The table lists the maximum atomic spin moment and gap between filled and empty levels of 8 point defects in crystals that contain oxygen, calculated with PW91 in VASP 6.6.1. All calculations use crystal structures relaxed previously with r2SCAN.

| crystal | crystal structure | defect | max. spin moment of an atom (μB) | gap between filled and empty levels (eV) |
|---|---|---|---|---|
| CaZnC2O6 | R-3 | Ga-doped, cell of 40 atoms | 0.1 | 0.00 |
| LaInCu2O4 | C2/m | Hg-doped, cell of 32 atoms | 0.1 | 0.00 |
| Na2SO4 | Fddd | F-doped, cell of 28 atoms | 0.3 | 0.90 |
| Si3GeO8 | C2 | Al-doped, cell of 48 atoms | 0.2 | 0.00 |
| LiTaO3 | R3c | Hg-doped, cell of 70 atoms | 0.4 | 0.25 |
| Na3ClO | Pm-3m | Se-doped, cell of 40 atoms | 0.1 | 0.00 |
| GaCuW2O8 | P2 | 12.5% N | 0.6 | 0.27 |
| MgO | rock salt | F interstitial, cell of 55 atoms | 0.6 | 1.09 |

Where the maximum atomic spin moment is larger, the gap between filled and empty levels is mostly larger too. Hg-doped LiTaO3 and F-doped Na2SO4 go against this tendency. The maximum atomic spin moment of Hg-doped LiTaO3 is larger (0.4 μB against 0.3 μB), yet its gap between filled and empty levels is smaller: 0.25 eV against 0.90 eV.